# Maximum lasting d-shell moment and maximum instantaneous d-shell moment across crystals that contain ruthenium

I ran PBEsol+DMFT calculations in w2dynamics for 8 crystals that contain ruthenium. The table gives their maximum lasting d-shell moment and maximum instantaneous d-shell moment. Before these calculations, the structures were relaxed with r2SCAN. The DMFT results are for the paramagnetic state at 600 K. Unlike the other columns, the mean atomic mass is fixed by the formula.

| crystal | structure | mean atomic mass (u) | max. lasting moment of a d shell (μB) | max. instantaneous moment of a d shell (μB) |
|---|---|---|---|---|
| Al2CuRu | P4/mmm | 55 | 0.048 | 1.345 |
| HfAl2Ru | F-43m | 83 | 0.038 | 1.466 |
| ZrAl2Ru | F-43m | 62 | 0.000 | 1.478 |
| Ba3CaRu2S9 | P-3m1 | 63 | 0.205 | 1.520 |
| Nb2Ru | I4/mmm | 96 | 0.134 | 1.728 |
| CaRu2O6 | P-31m | 38 | 0.872 | 1.895 |
| Sr4TiRuO8 | Cmmm | 45 | 1.653 | 2.023 |
| FeRu5Sn6 | C2/m | 106 | 2.595 | 2.774 |

FeRu5Sn6 comes out with the largest maximum lasting d-shell moment, 2.595 μB. At the other end is ZrAl2Ru, with 0.000 μB. Crystals with a larger maximum instantaneous d-shell moment mostly have a larger maximum lasting d-shell moment as well. It is a tendency, not a strict rule.

ZrAl2Ru and Al2CuRu go against this. ZrAl2Ru has the larger maximum instantaneous d-shell moment, 1.478 μB against 1.345 μB. Yet its maximum lasting d-shell moment is smaller, 0.000 μB against 0.048 μB. Split the table by whether the crystals contain aluminium. The 3 that do average 0.029 μB in maximum lasting d-shell moment, the others 1.092 μB.